**The mean nearest-neighbour distance and elastic constant C44 of crystals of space group P-43m that contain tellurium**

For 7 crystals of space group P-43m that contain tellurium, the table gives the mean nearest-neighbour distance and elastic constant C44 as Stillinger-Weber calculations in LAMMPS yield them.

<table>
<tr><th>crystal</th><th>mean nearest-neighbour distance (Å)</th><th>C44 (GPa)</th></tr>
<tr><td>Hg4Te3Se</td><td>2.71</td><td>19</td></tr>
<tr><td>CdHg3Te4</td><td>2.80</td><td>19</td></tr>
<tr><td>Cd3HgTe4</td><td>2.80</td><td>22</td></tr>
<tr><td>ZnCd3Te4</td><td>2.72</td><td>24</td></tr>
<tr><td>Cd4Te3Se</td><td>2.71</td><td>26</td></tr>
<tr><td>Zn4Te3Se</td><td>2.54</td><td>30</td></tr>
<tr><td>Zn4TeSe3</td><td>2.49</td><td>39</td></tr>
</table>

The table shows a tendency for the elastic constant C44 to decrease as the mean nearest-neighbour distance increases. Cd3HgTe4 and Hg4Te3Se run against this trend: Cd3HgTe4 has the larger mean nearest-neighbour distance (2.80 Å against 2.71 Å), yet its elastic constant C44 is higher, 22 GPa against 19 GPa.